# Calculated maximum atomic spin moment and maximum gap near the Fermi level for hydrogen interstitials in crystals that contain oxygen

Calculations with r2SCAN in the unnamed code provide the maximum atomic spin moment and maximum gap near the Fermi level of the 6 hydrogen interstitials in crystals that contain oxygen compiled below. Before these calculations, all structures were relaxed with PBE.

```
crystal    crystal structure                                                                    defect  max. spin moment of an atom (μB)  max. gap near the Fermi level (eV)
YTaO4                   P2/c                                          H interstitial, cell of 25 atoms                              0.21                                 3.8
Li2TaNbO6                 R3                                          H interstitial, cell of 41 atoms                              0.30                                 3.6
V2ZnO6                    C2                                          H interstitial, cell of 37 atoms                              0.69                                 2.0
NaCo5O3F5                 Cm                                          H interstitial, cell of 29 atoms                              2.51                                 0.5
NaAlO2                  R-3m                                          H interstitial, cell of 53 atoms                              0.54                                 2.7
LiCoO2                  R-3m  H interstitial, +2% biaxial strain in the (0001) plane, cell of 29 atoms                              2.56                                 0.3
```

The maximum gap near the Fermi level ranges from 0.3 eV for the H interstitial in LiCoO2 to 3.8 eV for the H interstitial in YTaO4. Ordered by maximum gap near the Fermi level, the crystals fall in exactly the reverse sequence of their order by maximum atomic spin moment.